# Crystals of space group Imma: density, formation energy and mean nearest-neighbour distance

For 14 crystals of space group Imma the calculated density, formation energy and mean nearest-neighbour distance are given below. The calculations used PBE and were run in GPAW. The mean atomic mass needs no calculation, since it follows from the formula of each crystal.

| crystal | density (g/cm³) | formation energy (eV/atom) | mean atomic mass (u) | mean nearest-neighbour distance (Å) |
|---|---|---|---|---|
| AlGaH6 | 1.7 | 0.14 | 13 | 1.7407 |
| Ge2SiN4 | 5.6 | -0.24 | 33 | 1.9176 |
| CaTiO3 | 3.9 | -3.11 | 27 | 2.0437 |
| Cd2SnO4 | 6.7 | -1.31 | 58 | 2.1367 |
| PdPbO2 | 9.1 | -0.78 | 86 | 2.1383 |
| Zr3TiN2 | 6.4 | -1.24 | 58 | 2.1900 |
| TiSnS4 | 3.6 | -0.78 | 49 | 2.4823 |
| W2Si3Ge | 10.3 | -0.21 | 87 | 2.6191 |
| YFeCu | 7.0 | -0.05 | 69 | 2.7070 |
| ZrNbMn | 7.7 | -0.11 | 80 | 2.7111 |
| LaMnFe | 7.8 | 0.17 | 83 | 2.7797 |
| LuGaSb | 8.2 | -0.35 | 122 | 2.8085 |
| LiBiI4 | 4.9 | -0.85 | 121 | 3.0613 |
| GeSnTe2 | 6.2 | -0.16 | 112 | 3.0656 |

- Of all entries, GeSnTe2 shows the largest mean nearest-neighbour distance (3.0656 Å) and AlGaH6 the smallest (1.7407 Å).
- There is a tendency for mean atomic mass and mean nearest-neighbour distance to go up together, with some exceptions.
- Compare PdPbO2 and YFeCu: mean atomic mass 86 u and 69 u, mean nearest-neighbour distance 2.1383 Å and 2.7070 Å. Here the crystal with the higher mean atomic mass has the smaller mean nearest-neighbour distance, against the trend.